### Crystals that contain carbon: elastic constant C11 and formation energy

For 16 crystals that contain carbon, elastic constant C11 and formation energy were calculated with PET-MAD-S 1.6 using UPET. The results are given below.

| crystal | C11 (GPa) | formation energy (eV/atom) |
|---|---|---|
| TiWC (R3m) | 404 | −0.5069 |
| Ta4MoC5 (R-3m) | 440 | −0.5688 |
| Si2Ge2PbC (P3m1) | 151 | 0.3517 |
| TaW2Mo2C5 (P3m1) | 557 | −0.2471 |
| ZrTa2SiC4 (P3m1) | 308 | −0.1902 |
| ZrTi2WC4 (I-4m2) | 558 | −0.7641 |
| HfSnC2 (P-4m2) | 256 | 0.1859 |
| Ta2NbSiC4 (P3m1) | 334 | −0.1079 |
| Nb4VC2N3 (P-6m2) | 486 | −0.9695 |
| Si6SnC (R3m) | 177 | 0.2716 |
| TaC (zinc blende) | 319 | −0.2389 |
| TiWC (P3m1) | 435 | −0.5757 |
| VW2CN2 (P3m1) | 529 | −0.5263 |
| HfNb4C2N3 (R3m) | 421 | −1.1295 |
| Hf3TaNb2C6 (P-3m1) | 476 | −0.9368 |
| Al4GeC2 (R3m) | 192 | 0.0775 |

Of all entries, Si2Ge2PbC shows the highest formation energy (0.3517 eV/atom) and HfNb4C2N3 the lowest (−1.1295 eV/atom). The data show a tendency for formation energy to decrease as elastic constant C11 increases: entries with a higher elastic constant C11 mostly have a lower formation energy. TaW2Mo2C5 and HfNb4C2N3 do not follow this tendency. TaW2Mo2C5 has the higher elastic constant C11 (557 GPa against 421 GPa), but its formation energy is higher (−0.2471 eV/atom against −1.1295 eV/atom). The mean formation energy is −0.8751 eV/atom among the 3 crystals that contain nitrogen and −0.2500 eV/atom among the rest.